The table below collects the calculated lattice parameter c, density and volume per atom of 9 crystals of space group Fmm2 that contain tin, obtained with PBE in GPAW. The mean atomic mass is given by the chemical formula alone and was not calculated. Densities from PBE are usually slightly too low, because the volumes it gives are slightly larger than measured.

| crystal | c (Å) | mean atomic mass (u) | density (g/cm³) | volume per atom (Å³) |
|---|---|---|---|---|
| Cu12SiGeSn2 | 9.293 | 68.8 | 8.4 | 13.7 |
| W3GeSn5 | 9.053 | 135.3 | 11.7 | 19.2 |
| Si3SnO8 | 13.737 | 27.6 | 2.2 | 20.5 |
| Si2Ge3Sn2C | 11.139 | 65.4 | 5.0 | 21.8 |
| FeCu2SnSe4 | 11.357 | 77.2 | 5.4 | 23.6 |
| Si9GeSn2 | 10.030 | 46.9 | 3.2 | 24.3 |
| Si3Sn | 10.260 | 50.7 | 3.3 | 25.2 |
| Cs2SnI3Cl3 | 11.688 | 96.8 | 3.8 | 42.4 |
| Na2SnI3Br3 | 12.740 | 87.2 | 3.1 | 46.2 |

As a rule, the density tends to be lower where the lattice parameter c is larger. One exception is FeCu2SnSe4: its lattice parameter c is larger than that of Si9GeSn2 (11.357 Å against 10.030 Å), yet its density, 5.4 g/cm³, is higher than that of Si9GeSn2, 3.2 g/cm³.

On average, the lattice parameter c is 9.879 Å for the 4 crystals that contain germanium, against 11.956 Å for the rest. Of the crystals listed, Si3SnO8 has the largest lattice parameter c, 13.737 Å, and W3GeSn5 the smallest, 9.053 Å.